### A look at gap between filled and empty levels and maximum atomic spin moment in point defects in crystals that contain boron

What follows are the calculated gap between filled and empty levels and maximum atomic spin moment of 9 point defects in crystals that contain boron. The method was LDA, and the program was SIESTA. Before these calculations, the structures had already been relaxed with r2SCAN.

| crystal | crystal structure | defect | gap between filled and empty levels (eV) | max. spin moment of an atom (μB) |
|---|---|---|---|---|
| AlBN2 | Pmc2_1 | N vacancy (next to 2 Al and 2 B), cell of 63 atoms | 0.194 | 0.17 |
| Mg3BN3 | P6_3/mmc | Ge-doped, cell of 42 atoms | 0.000 | 0.45 |
| BN | wurtzite | N vacancy, cell of 47 atoms | 0.083 | 0.51 |
| AlBO3 | R-3c | Si-doped, cell of 40 atoms | 0.705 | 0.43 |
| GaBO3 | R-3c | Ge-doped, cell of 40 atoms | 0.039 | 0.32 |
| NaMgBO3 | C2/c | Pb-doped, cell of 36 atoms | 0.259 | 0.43 |
| BAsO4 | I-4 | B-on-As antisite, cell of 30 atoms | 0.751 | 0.42 |
| InBO3 | R-3c | 16.7% N | 0.462 | 0.70 |
| AlGaB4N6 | Pm | B vacancy (site 3 of 4), cell of 23 atoms | 0.000 | 0.41 |

Knowing the gap between filled and empty levels of a crystal here says little about its maximum atomic spin moment. Crystals that contain aluminium number 3 here. They have a mean maximum atomic spin moment of 0.34 μB, while the others have one of 0.47 μB.